### Crystals that contain chlorine: band gaps

The numbers below are calculated, not measured. They give band gaps for 7 crystals that contain chlorine, from PBE runs in FLEUR MaX-R8.1. The structures were relaxed with PBEsol before these calculations. The mean atomic mass is not a result of the runs. It comes from the formula. PBE usually gives band gaps that are smaller than measured.

```
crystal           mean atomic mass (u)  band gap (eV)
LiCl (rock salt)                    21          6.556
Li4BrCl3 (Pm-3m)                    27          6.126
K3BrCl2 (I4/mmm)                    45          4.835
K2TeCl6 (Fm-3m)                     46          2.448
BaSrCl4 (P4/mmm)                    61          5.213
Rb2PtCl6 (Fm-3m)                    64          1.852
CsPbCl3 (Pnma)                      89          3.299
```

The largest band gap in the table belongs to LiCl (6.556 eV). The smallest belongs to Rb2PtCl6 (1.852 eV). Band gap and mean atomic mass tend to go opposite ways. Where the band gap is larger, the mean atomic mass is usually lower. It doesn't hold for every pair. BaSrCl4 has a band gap of 5.213 eV and K3BrCl2 one of 4.835 eV. Still, the mean atomic mass of BaSrCl4 (61 u) is higher than that of K3BrCl2 (45 u).